Crystals that contain niobium and their density, maximum zone-centre phonon frequency without LO shift and mean nearest-neighbour distance

So what's in the table: 6 crystals that contain niobium, with density, maximum zone-centre phonon frequency without LO shift and mean nearest-neighbour distance for each, worked out using LAK in VASP 6.6.1.

\begin{tabular}{lrrrr}
\hline
crystal & structure & density (g/cm³) & max. phonon at Γ, no LO shift (cm⁻¹) & mean nearest-neighbour distance (Å) \\
\hline
NbP & I4\_1md & 6.29 & 381.0 & 2.561 \\
NbN & rock salt & 8.04 & 375.2 & 2.227 \\
YNbO4 & Cmmm & 5.02 & 784.0 & 2.036 \\
NbNiSi & half-Heusler & 6.38 & 292.3 & 2.476 \\
AgNbO3 & cubic perovskite & 6.48 & 473.9 & 2.163 \\
NbBi & I4\_1md & 10.28 & 186.0 & 2.929 \\
\hline
\end{tabular}

- The range of density runs from 5.02 g/cm³ for YNbO4 up to 10.28 g/cm³ for NbBi.
- Maximum zone-centre phonon frequency without LO shift and density mostly pull in opposite directions in this table.
- One exception is NbN against NbNiSi: NbN has the higher maximum zone-centre phonon frequency without LO shift (375.2 cm⁻¹ versus 292.3 cm⁻¹), but its density is higher, 8.04 g/cm³ versus 6.38 g/cm³.